### Calculated band gap and electron affinity of films that contain oxygen

Using revPBE+D3(BJ) calculations run in CP2K 2026.2, the band gap and electron affinity were determined for 9 films that contain oxygen. The results are shown below. The crystal structures used here had been relaxed beforehand with PBEsol.

| crystal | crystal structure | film | band gap (eV) | electron affinity (eV) |
|---|---|---|---|---|
| MgO(11-20) | wurtzite | 8.3 Å | 3.016 | 2.2 |
| K2HgO2(100) | I4/mmm | 7.8 Å | 1.240 | 1.4 |
| LaLuCO(11-20) | R3m | 7.1 Å | 0.723 | 1.7 |
| La2AlGaO6(100) | I4/m | 8.1 Å | 3.323 | 2.7 |
| GeTe2O6(010) | P2_1/c | 13.8 Å | 2.529 | 4.1 |
| Ga2O3(100) | C2/m | 11.9 Å | 2.330 | 4.7 |
| MgSnO3(0001) | R-3 | 14.1 Å | 3.006 | 3.3 |
| Al2O3(0001) | R-3c | 8.7 Å | 4.999 | 1.6 |
| SiO2(0001) | P3_221 | 9.1 Å | 3.835 | 4.4 |

Comparing the electron affinity with the band gap across the table reveals no clear trend. At 4.999 eV, the band gap of Al2O3(0001) is largest among these crystals, and at 0.723 eV, that of LaLuCO(11-20) is smallest.